All values below are calculated results, not measurements: surface energy and work function of 8 films with (110) faces, obtained with optB88-vdW using CP2K 2026.2.

| crystal | crystal structure | film | surface energy (J/m²) | work function (eV) |
|---|---|---|---|---|
| SnS2(110) | Pa-3 | 9.0 Å | 0.09 | 5.6 |
| NaBi(110) | P4/mmm | 4.9 Å | 0.35 | 3.4 |
| In(110) | bcc | 13.5 Å | 0.45 | 4.0 |
| AlNi(110) | CsCl type | 8.2 Å | 1.65 | 5.0 |
| TiZn(110) | CsCl type | 8.8 Å | 1.92 | 4.7 |
| PtW(110) | P4/mmm | 11.6 Å | 2.87 | 4.9 |
| TiMoN(110) | I4_1md | 4.4 Å | 2.87 | 3.9 |
| TaC(110) | rock salt | 9.5 Å | 3.58 | 4.4 |

The highest surface energy in the table belongs to TaC(110) (3.58 J/m²), the lowest to SnS2(110) (0.09 J/m²). Surface energy and work function show no clear relation in this table.